**Data: density, mean nearest-neighbour distance and minimum direct gap of crystals of two elements**

The table lists density, mean nearest-neighbour distance and minimum direct gap for 12 crystals of two elements, calculated with PBE in SIESTA 5.4.2. The mean atomic mass is not a calculated result. It follows from the formula.

```
crystal           mean atomic mass (u)  density (g/cm³)  mean nearest-neighbour distance (Å)  minimum direct gap (eV)
CsAu (CsCl type)                   165             6.74                               3.7507                      1.7
BaI2 (fluorite)                    130             4.48                               3.6121                      4.0
HfS2 (Pca2_1)                       81             6.79                               2.5275                      1.4
ZnSe (wurtzite)                     72             5.10                               2.4800                      1.5
BaCl2 (Pnma)                        69             3.79                               3.1446                      5.4
RuSi (P2_13)                        65             8.02                               2.4021                      0.3
WO3 (P2_1/c)                        58             7.00                               1.8083                      1.5
MgSe (NiAs type)                    52             3.99                               2.7807                      2.2
SrC2 (I4/mmm)                       37             3.17                               1.7866                      2.5
FeF2 (rutile)                       31             4.16                               2.0113                      0.3
NaS (P-62m)                         28             1.98                               2.5391                      1.6
NaH (rock salt)                     12             1.41                               2.4202                      4.6
```

Crystals with a larger minimum direct gap mostly have a lower density. BaI2 and NaS depart from this. The minimum direct gap of BaI2 is larger (4.0 eV against 1.6 eV), but its density is higher (4.48 g/cm³ against 1.98 g/cm³). CsAu and FeF2 form another exception: CsAu has the larger minimum direct gap (1.7 eV against 0.3 eV), yet its density is higher (6.74 g/cm³ against 4.16 g/cm³).